# Calculated values of outward shift of the neighbours, maximum gap near the Fermi level and maximum shift of a host atom for gallium vacancies

The following table contains the calculated outward shift of the neighbours, maximum gap near the Fermi level and maximum shift of a host atom for 14 gallium vacancies. All values were obtained with r2SCAN in VASP.

| crystal | crystal structure | defect | mean outward shift of neighbours (Å) | max. gap near the Fermi level (eV) | max. shift of a host atom (Å) |
|---|---|---|---|---|---|
| Ga5InN6 | P3m1 | Ga vacancy (site 2 of 5), cell of 35 atoms | 0.29 | 1.48 | 0.33 |
| Al2GaInN4 | P-42m | Ga vacancy, cell of 31 atoms | 0.27 | 1.19 | 0.28 |
| Ga3AsP2 | Cm | Ga vacancy (site 4 of 6), cell of 35 atoms | -0.14 | 1.16 | 0.24 |
| Al3Ga2P5 | Cm | Ga vacancy (site 1 of 2), cell of 29 atoms | 0.00 | 1.07 | 0.04 |
| GaAlAs2 | Cm | Ga vacancy (site 2 of 3), cell of 35 atoms | -0.11 | 1.07 | 0.14 |
| GaIn2P3 | P3m1 | Ga vacancy, cell of 23 atoms | -0.05 | 1.07 | 0.33 |
| Al3Ga2InN6 | Cm | Ga vacancy (site 1 of 2), cell of 23 atoms | 0.23 | 0.80 | 0.28 |
| Al2GaBAs4 | Pm | Ga vacancy, cell of 31 atoms | -0.19 | 0.54 | 0.34 |
| Ga3SbAs2 | Cm | Ga vacancy (site 1 of 6), cell of 35 atoms | -0.15 | 0.49 | 0.20 |
| GaAlSb2 | Pm | Ga vacancy (site 1 of 3), cell of 23 atoms | -0.16 | 0.47 | 0.19 |
| GaP | R-3m | Ga vacancy, cell of 27 atoms | 0.01 | 0.47 | 0.50 |
| AlGa4Sb5 | Imm2 | Ga vacancy (site 1 of 2), cell of 29 atoms | -0.31 | 0.46 | 0.36 |
| Ga2InAs3 | Cm | Ga vacancy (site 1 of 4), cell of 23 atoms | -0.18 | 0.29 | 0.29 |
| Ga8Sb2As3P3 | Pm | Ga vacancy (site 6 of 8), cell of 31 atoms | -0.24 | 0.23 | 0.53 |

The maximum gap near the Fermi level tended to be larger where the outward shift of the neighbours was larger, with some exceptions. The trend was broken by the Ga vacancy in Al3Ga2InN6 and the Ga vacancy in Ga3AsP2: although the outward shift of the neighbours was larger for the Ga vacancy in Al3Ga2InN6 (0.23 Å) than for the Ga vacancy in Ga3AsP2 (-0.14 Å), the maximum gap near the Fermi level of the Ga vacancy in Al3Ga2InN6 was smaller, at 0.80 eV against 1.16 eV. With 0.29 Å, the Ga vacancy in Ga5InN6 showed the largest outward shift of the neighbours of all entries. At the other end, the outward shift of the neighbours of the Ga vacancy in AlGa4Sb5 was -0.31 Å. The 3 crystals that contain nitrogen had a mean outward shift of the neighbours of 0.26 Å, compared with -0.14 Å for the remainder.